We calculate the distance to the site's neighbours and change in volume per atom of 10 point defects in crystals that contain magnesium with MACE-MPA-0, using MACE 0.3.16, and collect the values in the table below.

```
crystal   crystal structure                                         defect  mean distance to neighbours (Å)  change in volume (%)
Mg2Zn3O5                 Cm                                       11.1% Al                            1.807                 -0.52
K2MgH4               I4/mmm  5% O, +3.6% biaxial strain in the (001) plane                            1.944                 -0.04
MgZn5O6               P-3m1                                         20% Al                            2.007                  7.69
Mg5ZnO6                Amm2                                          5% Li                            2.125                 -0.42
Mg4ZnO5                C2/m                                        6.67% F                            2.274                  2.07
Mg2SeS                 R-3m                      N-doped, cell of 32 atoms                            2.328                 -2.35
Mg4Zn3O7                R3m                                       8.33% Ag                            2.335                  1.73
MgCd3S4               P-43m                      P-doped, cell of 32 atoms                            2.486                  0.56
Na6MgO4              P6_3mc                     Cl-doped, cell of 44 atoms                            2.585                  4.84
MgZnTe2               P-4m2                     Ga-doped, cell of 32 atoms                            2.737                 -0.38
```

We find no clear connection between the change in volume per atom and the distance to the site's neighbours of these crystals.